I computed band gap and volume per atom for 6 crystals of space group I4/mmm with revPBE+D3(BJ), using CP2K. The results are in the table. The mean atomic mass column comes straight from the formula.

| crystal | band gap (eV) | mean atomic mass (u) | volume per atom (Å³) |
|---|---|---|---|
| Mg5Zn2O7 | 2.48 | 26.0 | 9.60 |
| Mg5Cd2O7 | 1.30 | 32.7 | 10.85 |
| AgTe2Se | 0.00 | 110.5 | 24.87 |
| CsAuI3 | 0.36 | 142.1 | 41.62 |
| AgTeSe2 | 0.00 | 98.4 | 22.54 |
| CsAuBr3 | 0.40 | 113.9 | 34.78 |

CsAuI3 has the largest volume per atom in the table, 41.62 Å³. Mg5Zn2O7 has the smallest, 9.60 Å³. Sorted by volume per atom, the crystals stand in exactly the same order as sorted by mean atomic mass.